Calculated densities of states near the Fermi level of crystals that contain lanthanum

We calculated the densities of states near the Fermi level of 7 crystals that contain lanthanum with r2SCAN in Quantum ESPRESSO 7.5. The results are collected in the table below. All structures had first been relaxed with PBE. The properties were then calculated with another method. The mean atomic mass follows from the chemical formula alone, so it is not a calculated result.

| crystal | structure | DOS within 0.2 eV of the Fermi level (states/eV per atom) | mean atomic mass (u) |
|---|---|---|---|
| LaAg | CsCl type | 0.9 | 123 |
| LaZnAg | P-6m2 | 0.7 | 104 |
| LaTiSi2 | Pmn2_1 | 0.6 | 61 |
| LaB6 | Pm-3m | 0.1 | 29 |
| La2Co3 | Cmce | 0.9 | 91 |
| KLaSi4 | Pmmm | 0.4 | 48 |
| LaCu2 | P6/mmm | 0.6 | 89 |

The table shows a tendency for the density of states near the Fermi level to increase with the mean atomic mass. Some crystals do not fit this tendency. Compare LaZnAg and La2Co3. LaZnAg has the higher mean atomic mass, 104 u against 91 u. Its density of states near the Fermi level, however, is lower: 0.7 states/eV per atom against 0.9 states/eV per atom.